## Crystals that contain cadmium: minimum direct gap and density

Using CP2K 2026.2 and the PBE+D3(BJ) method, we computed the minimum direct gap and density for 8 crystals that contain cadmium, and the table gathers them in one place.

\begin{tabular}{lrr}
\hline
crystal & minimum direct gap (eV) & density (g/cm³) \\
\hline
CdI2 (R3m) & 2.6 & 5.592 \\
CdHgCl4 (P-4m2) & 1.8 & 4.735 \\
CdHgPCl (Pmm2) & 1.2 & 5.604 \\
CaCd2P2 (P-3m1) & 0.9 & 4.947 \\
Cd3SeS2 (I-4m2) & 0.8 & 5.021 \\
CdSnO3 (Pnma) & 0.6 & 7.321 \\
Zn3Cd3HgSe7 (R3m) & 0.2 & 5.827 \\
Cd3HgSe4 (Pm) & 0.1 & 6.116 \\
\hline
\end{tabular}

Of all the crystals in the table, CdSnO3 has the highest density, at 7.321 g/cm³, and CdHgCl4 has the lowest, at 4.735 g/cm³. On the whole, the density and the minimum direct gap move in opposite directions: where the density is higher, the minimum direct gap is usually smaller. The tendency does not hold everywhere. Compared with CaCd2P2, CdI2 has a higher density (5.592 g/cm³ against 4.947 g/cm³) but a larger minimum direct gap (2.6 eV against 0.9 eV). Although CdI2 and CdHgPCl share almost the same density, 5.592 g/cm³ and 5.604 g/cm³, the minimum direct gap of CdI2 is 2.6 eV and that of CdHgPCl is 1.2 eV.